**Calculated refractive index, band gap and mean nearest-neighbour distance of crystals of three elements**

The table below lists the refractive index, band gap and mean nearest-neighbour distance of 17 crystals of three elements, all of which were calculated with r2SCAN in the unnamed code.

```
crystal            long-wavelength refractive index  band gap (eV)  mean nearest-neighbour distance (Å)
Sc4InN5 (I4/m)                                  3.0          1.319                                2.208
MgBe3Te4 (P-43m)                                2.5          2.526                                2.521
AgBiO2 (P6_3/mmc)                               2.4          0.964                                2.142
NaYSe2 (R-3m)                                   2.3          2.285                                2.911
CaMg2N2 (P-3m1)                                 2.3          2.777                                2.212
YCuO2 (P6_3/mmc)                                2.2          2.979                                1.927
LiAlSe2 (I-42d)                                 2.1          3.540                                2.436
RbInS2 (I4/mcm)                                 2.1          2.720                                2.726
CsInS2 (I4/mcm)                                 2.1          2.657                                2.752
Pb2SO5 (C2/m)                                   2.0          3.610                                1.791
KSn2Cl5 (I4/mcm)                                2.0          3.252                                2.727
Cd2HF3 (Pn-3m)                                  1.8          3.343                                2.318
CsRb3H4 (Pm-3m)                                 1.6          2.865                                3.060
Li3PO4 (Pmn2_1)                                 1.6          6.832                                1.687
TiGe3O8 (P-4m2)                                 1.5          4.344                                1.728
NaHO (P2_1/m)                                   1.5          3.692                                1.403
NaLi3F4 (Pm-3m)                                 1.4          8.947                                2.102
```

Among these crystals, Sc4InN5 has the highest refractive index, at 3.0, while NaLi3F4 has the lowest, at 1.4. Looking across the table, the band gap and the refractive index mostly move in opposite directions, so that a larger band gap usually comes with a lower refractive index. Against this trend, LiAlSe2 combines a larger band gap than CsRb3H4 (3.540 eV versus 2.865 eV) with a refractive index that is higher (2.1 versus 1.6). On average, the refractive index is 1.6 among the 3 crystals that contain hydrogen, compared with 2.1 among the rest of the table.